For this entry we calculated the defect formation energy and maximum gap near the Fermi level of 14 point defects in crystals that contain zirconium, using PBEsol as implemented in the unnamed code.

| crystal | crystal structure | defect | defect formation energy (eV) | max. gap near the Fermi level (eV) |
|---|---|---|---|---|
| ZrSeS | – | Se vacancy, sheet, cell of 35 atoms | 2.399 | 0.798 |
| ZrTiPb2O6 | Pmm2 | O vacancy (next to 2 Zr), cell of 29 atoms | 5.149 | 1.340 |
| ZrTi3O8 | Pm | Ti interstitial, cell of 25 atoms | 0.432 | 2.749 |
| ZrSi3Ge2N8 | Pm | N vacancy (site 7 of 8), cell of 41 atoms | 3.502 | 0.911 |
| ZrTiO4 | Pmc2_1 | Ti interstitial, cell of 25 atoms | 0.269 | 2.874 |
| ScZrTaO6 | P4_2nm | Sc-on-Zr antisite, cell of 36 atoms | 2.198 | 3.420 |
| MgZr2PbS6 | Pmm2 | Zr vacancy, cell of 29 atoms | 4.538 | 1.200 |
| Sr2ZrTiO6 | I4/m | Sr vacancy, cell of 39 atoms | 8.826 | 2.773 |
| ZrHf3O8 | P-4m2 | Zr interstitial, cell of 49 atoms | 3.030 | 2.313 |
| ZrVF6 | Fm-3m | F interstitial, cell of 33 atoms | -2.805 | 1.096 |
| ZrTi2Pb3O9 | Cm | Pb-on-Ti antisite (5-fold site), cell of 30 atoms | 7.646 | 2.083 |
| Zr2HfTiO8 | I-42m | Ti-on-Zr antisite, cell of 48 atoms | 1.420 | 3.143 |
| Zr3GeO8 | I-42m | Zr-on-Ge antisite, cell of 48 atoms | -4.438 | 4.101 |
| ZrSiC2 | R3m | Si interstitial, cell of 65 atoms | 0.681 | 0.792 |

As far as this table goes, the maximum gap near the Fermi level and the defect formation energy are not related in any obvious way. All defects here are neutral. Their energies refer to atoms exchanged with the pure elements.